**Crystals of space group I-4m2: elastic constant C11 and lattice parameter c**

The table below gives the elastic constant C11 and lattice parameter c of 9 crystals of space group I-4m2, calculated with EAM in LAMMPS 22 Jul 2025.

```
crystal   C11 (GPa)   c (Å)
CoNiCuMo     111.26  7.8223
NiCu2Ag      119.78  7.5410
AlCuAu2      156.77  7.9737
Cu2AgPt      158.33  7.6166
AlCu2Pt      161.35  7.2980
Ni2AuPd      163.05  7.6800
FeCo2Ni      193.38  7.0630
CoNiCu2      194.34  7.1108
CoNi2Pd      198.23  7.2889
```

The elastic constants C11 and lattice parameters c broadly run in opposite directions: crystals with a higher elastic constant C11 mostly show a smaller lattice parameter c. Ni2AuPd is an exception: its elastic constant C11 is higher than that of NiCu2Ag (163.05 GPa against 119.78 GPa), yet its lattice parameter c is larger (7.6800 Å against 7.5410 Å). Of the crystals listed, AlCuAu2 has the largest lattice parameter c (7.9737 Å) and FeCo2Ni the smallest lattice parameter c (7.0630 Å). For the 4 crystals that contain cobalt, the lattice parameter c averages 7.3213 Å. The remaining entries average 7.6219 Å.